Volume per atom and density of crystals of three elements

For 20 crystals of three elements, the table gives the volume per atom and density as calculated with PBEsol. The calculations were run in VASP 6.6.1. The mean atomic mass in the table is not a result of the calculations. It follows directly from the formula.

| crystal | structure | volume per atom (Å³) | mean atomic mass (u) | density (g/cm³) |
|---|---|---|---|---|
| Pd2BiSb | P-6m2 | 21.17 | 135.90 | 10.66 |
| SnPb3Se4 | Pm-3m | 27.92 | 132.02 | 7.85 |
| CdSnTe2 | R-3m | 29.01 | 121.58 | 6.96 |
| CaPdI4 | P4/mmm | 40.65 | 109.02 | 4.45 |
| Sr2PbSe3 | P-4m2 | 28.29 | 103.23 | 6.06 |
| LaTlS2 | P4/mmm | 25.75 | 101.85 | 6.57 |
| Rb2AuAs6 | Fm-3m | 24.03 | 90.83 | 6.28 |
| KMgI3 | P1 | 38.26 | 88.82 | 3.85 |
| Ga8Sb3As5 | R3m | 24.86 | 81.10 | 5.42 |
| TiGeSb | P4/nmm | 18.37 | 80.75 | 7.30 |
| Cu3AsSe4 | I-42m | 21.04 | 72.68 | 5.74 |
| Be2Sb3P | Cm | 19.80 | 69.05 | 5.79 |
| TiSeS | P3m1 | 19.71 | 52.97 | 4.46 |
| CdSiP2 | I-42d | 20.97 | 50.61 | 4.01 |
| Ga2PN | R3m | 15.74 | 46.11 | 4.86 |
| Be2PbO3 | P-3m1 | 9.26 | 45.54 | 8.17 |
| LaYF6 | R-3 | 20.37 | 42.73 | 3.48 |
| BaCaF4 | R-3m | 16.44 | 42.23 | 4.27 |
| CCl2F2 | I4/mmm | 12.40 | 24.18 | 3.24 |
| RbH3O2 | P-3m1 | 10.26 | 20.08 | 3.25 |

There is a general tendency for the volume per atom and the mean atomic mass to rise together, though not in every case. Compare KMgI3 and Pd2BiSb: the volume per atom is larger for KMgI3 (38.26 Å³, against 21.17 Å³), but the mean atomic mass is lower (88.82 u, against 135.90 u). CaPdI4 has the largest volume per atom in the table, 40.65 Å³, and Be2PbO3 the smallest, 9.26 Å³. Pd2BiSb and CdSiP2 have nearly the same volume per atom (21.17 Å³ and 20.97 Å³), but clearly different mean atomic masses: 135.90 u against 50.61 u.